### Crystals that contain tantalum, maximum zone-centre phonon frequency without LO shift and formation energy from calculation

The table lists the maximum zone-centre phonon frequency without LO shift and formation energy of 13 crystals that contain tantalum, calculated with MACE-MPA-0 in MACE 0.3.16.

| crystal | structure | max. phonon at Γ, no LO shift (cm⁻¹) | formation energy (eV/atom) |
|---|---|---|---|
| Ca2ScTaO6 | I4/m | 821.3 | -3.3257 |
| SrCaTa2O6 | I-42m | 675.9 | -2.9877 |
| Ba2TaAsO6 | Fm-3m | 718.9 | -2.6148 |
| TaSi2SbO8 | I-4m2 | 962.0 | -2.5111 |
| YTaPb2O6 | Pmm2 | 769.7 | -2.4619 |
| Y2TaNO8 | Cm | 1582.0 | -2.3017 |
| TaNb2P3 | Cmmm | 406.4 | -0.6452 |
| Ta3Nb3C2S4 | P-3m1 | 571.4 | -0.5470 |
| Ta6WC7 | C2/m | 609.7 | -0.5325 |
| TaWSi2 | Pmc2_1 | 399.6 | -0.1824 |
| TiTaSiC | P4/mmm | 497.7 | -0.0905 |
| Ta8Pd | I4/mmm | 151.3 | -0.0784 |
| TaPd5 | F-43m | 334.7 | -0.0704 |

Among the listed crystals, maximum zone-centre phonon frequency without LO shift is highest for Y2TaNO8 (1582.0 cm⁻¹) and lowest for Ta8Pd (151.3 cm⁻¹). In most cases the maximum zone-centre phonon frequency without LO shift is lower where the formation energy is higher.

For Y2TaNO8 and SrCaTa2O6 the trend does not hold: Y2TaNO8 has the higher formation energy (-2.3017 eV/atom, -2.9877 eV/atom for SrCaTa2O6), and its maximum zone-centre phonon frequency without LO shift of 1582.0 cm⁻¹ is higher than the 675.9 cm⁻¹ of SrCaTa2O6. Averaged over the 6 crystals that contain oxygen, the maximum zone-centre phonon frequency without LO shift is 921.6 cm⁻¹. The other crystals average 424.4 cm⁻¹.